Unnamed-code calculations at the PBEsol level gave the elastic constant C12, refractive index, elastic constant C33 and minimum optical phonon frequency of the 10 crystals that contain selenium listed here.

```
crystal      structure  C12 (GPa)  long-wavelength refractive index  C33 (GPa)  min. optical phonon at Γ (cm⁻¹)
Sr3SeS2          P-3m1       25.8                              2.25       83.0                             84.5
Zn4SeS3           P3m1       57.0                              2.52      140.2                             30.3
Ca2CdSe2F2       P-4m2       26.0                              2.30       95.8                             60.3
Mg3TeSeS          P3m1       37.2                              2.23       73.5                             22.6
MgHfSe3            R-3       45.6                              3.14      102.3                             60.8
BeSeO4             I-4      -11.5                              1.67       68.9                            166.9
Mg3Te2Se         I-4m2       24.6                              2.33       46.7                             45.7
AlCu2BSe4          I-4       66.8                              3.02      121.8                             65.7
Mg2Zn2CdSe5      I-4m2       29.4                              2.51       72.1                             40.4
CaLa2Se4         I-42d       29.3                              3.02      113.9                             81.8
```

Crystals with a higher refractive index mostly have a higher elastic constant C12. One exception: Mg3Te2Se has a higher refractive index than Mg3TeSeS (2.33 against 2.23), while its elastic constant C12 is lower (24.6 GPa against 37.2 GPa). The refractive index is highest for MgHfSe3 (3.14) and lowest for BeSeO4 (1.67). These results do not establish that each crystal can be made, and some of them exist only on paper.